Results for point defects in crystals that contain oxygen: distance to the site's neighbours and change in volume per atom

This page collects calculated distance to the site's neighbours and change in volume per atom for 11 point defects in crystals that contain oxygen. The calculations used SevenNet-l3i5+D3(BJ) as implemented in SevenNet 0.13.0.

| crystal | crystal structure | defect | mean distance to neighbours (Å) | change in volume (%) |
|---|---|---|---|---|
| SrHfO3 | I4/mcm | Sc-doped, cell of 40 atoms | 2.0991 | 0.39 |
| MgZn3O4 | R-3m | F-doped, cell of 32 atoms | 2.2672 | 2.11 |
| LiInO2 | R-3m | N-doped, cell of 28 atoms | 2.2483 | 0.82 |
| Ba2I2O | Ibam | 12.5% Se | 3.6899 | -1.62 |
| Na2O | antifluorite | Mg-doped, cell of 48 atoms | 2.0975 | -0.10 |
| Ba2ScTaO6 | Amm2 | 8.33% P | 2.3357 | 5.80 |
| SrSiO3 | cubic perovskite | Sc-doped, cell of 40 atoms | 2.5428 | -0.53 |
| Mg3Nb6O11 | P-3m1 | Zr-doped, cell of 40 atoms | 2.1466 | 0.67 |
| MgZnO2 | R-3m | P-doped, cell of 32 atoms | 2.2955 | 4.89 |
| Y2O3 | Ia-3 | Sc-doped, cell of 40 atoms | 2.1717 | -1.40 |
| CrInO3 | R3c | Ni-doped, cell of 40 atoms | 2.0833 | 0.01 |

The largest change in volume per atom in the table belongs to Ba2ScTaO6 with 8.33% P (5.80 %), the smallest to Ba2I2O with 12.5% Se (-1.62 %). Knowing the change in volume per atom of a crystal in this table says little about its distance to the site's neighbours. Averaged over the 3 crystals that contain magnesium, the change in volume per atom is 2.56 %. For the rest it is 0.42 %.